The table below lists the minimum direct gap, formation energy and effective hole mass of 7 crystals of space group P-6m2, calculated with r2SCAN in GPAW 26.7.0.

```
crystal	minimum direct gap (eV)	formation energy (eV/atom)	hole mass (mₑ)
InAlN2	1.79	-0.454	0.6
HgPb5S6	1.57	-0.489	0.3
Sc2BeP2S	1.48	-1.148	0.4
Ca4As2Se	0.57	-1.295	1.0
Ca3Te2Se	2.93	-1.947	0.5
KCa4AsO3	1.93	-2.088	2.3
Sc2ZnGeO6	0.54	-2.647	1.1
```

Of all entries, InAlN2 shows the highest formation energy and Sc2ZnGeO6 the lowest, with values of -0.454 eV/atom and -2.647 eV/atom. A crystal with a larger effective hole mass usually has a lower formation energy, with some exceptions. InAlN2 and Sc2BeP2S run against this tendency. InAlN2 has the larger effective hole mass of the two (0.6 mₑ and 0.4 mₑ), while its formation energy is higher (-0.454 eV/atom and -1.148 eV/atom).